# Films that contain silicon and their calculated mean nearest-neighbour distance, density of states near the Fermi level, surface energy and work function

The table lists the mean nearest-neighbour distance, density of states near the Fermi level, surface energy and work function of 9 films that contain silicon. All values were calculated with r2SCAN in VASP 6.6.1.

```json
[
  {"crystal": "NiSi(100)", "crystal structure": "Pmmn", "film": "8.8 Å", "mean nearest-neighbour distance (Å)": 2.29, "DOS within 0.2 eV of the Fermi level (states/eV per atom)": 0.4, "surface energy (J/m²)": 1.63, "work function (eV)": 4.864},
  {"crystal": "CoNiSi2(001)", "crystal structure": "P2_1", "film": "8.8 Å", "mean nearest-neighbour distance (Å)": 2.29, "DOS within 0.2 eV of the Fermi level (states/eV per atom)": 0.5, "surface energy (J/m²)": 1.39, "work function (eV)": 4.763},
  {"crystal": "ZrCuSiAs(100)", "crystal structure": "P4/nmm", "film": "3.6 Å", "mean nearest-neighbour distance (Å)": 2.47, "DOS within 0.2 eV of the Fermi level (states/eV per atom)": 0.4, "surface energy (J/m²)": 1.49, "work function (eV)": 4.752},
  {"crystal": "MgIr2Si(110)", "crystal structure": "Heusler", "film": "8.4 Å", "mean nearest-neighbour distance (Å)": 2.53, "DOS within 0.2 eV of the Fermi level (states/eV per atom)": 0.5, "surface energy (J/m²)": 1.51, "work function (eV)": 4.532},
  {"crystal": "TiCoSiGe(100)", "crystal structure": "Pmn2_1", "film": "5.7 Å", "mean nearest-neighbour distance (Å)": 2.38, "DOS within 0.2 eV of the Fermi level (states/eV per atom)": 0.7, "surface energy (J/m²)": 1.51, "work function (eV)": 4.506},
  {"crystal": "NbWSi2Ge2(100)", "crystal structure": "C2/m", "film": "8.1 Å", "mean nearest-neighbour distance (Å)": 2.58, "DOS within 0.2 eV of the Fermi level (states/eV per atom)": 0.5, "surface energy (J/m²)": 1.71, "work function (eV)": 4.340},
  {"crystal": "TiSi(100)", "crystal structure": "Cmmm", "film": "5.4 Å", "mean nearest-neighbour distance (Å)": 2.65, "DOS within 0.2 eV of the Fermi level (states/eV per atom)": 0.8, "surface energy (J/m²)": 1.68, "work function (eV)": 3.945},
  {"crystal": "Ti2SiGe(100)", "crystal structure": "Pmn2_1", "film": "7.3 Å", "mean nearest-neighbour distance (Å)": 2.49, "DOS within 0.2 eV of the Fermi level (states/eV per atom)": 0.6, "surface energy (J/m²)": 1.75, "work function (eV)": 3.944},
  {"crystal": "TiSiGe(001)", "crystal structure": "P2/c", "film": "4.2 Å", "mean nearest-neighbour distance (Å)": 2.49, "DOS within 0.2 eV of the Fermi level (states/eV per atom)": 0.5, "surface energy (J/m²)": 1.71, "work function (eV)": 3.923}
]
```

Where the work function is larger, the surface energy is usually lower. Compare NiSi(100) with ZrCuSiAs(100). The work function is larger for NiSi(100) (4.864 eV against 4.752 eV). The surface energy is higher for NiSi(100) (1.63 J/m² against 1.49 J/m²). This runs against the tendency. The mean work function is 4.080 eV for the 4 crystals that contain titanium. It is 4.650 eV for all other crystals. No crystal in the table has a work function above that of NiSi(100), which is 4.864 eV. None has a work function below that of TiSiGe(001), which is 3.923 eV.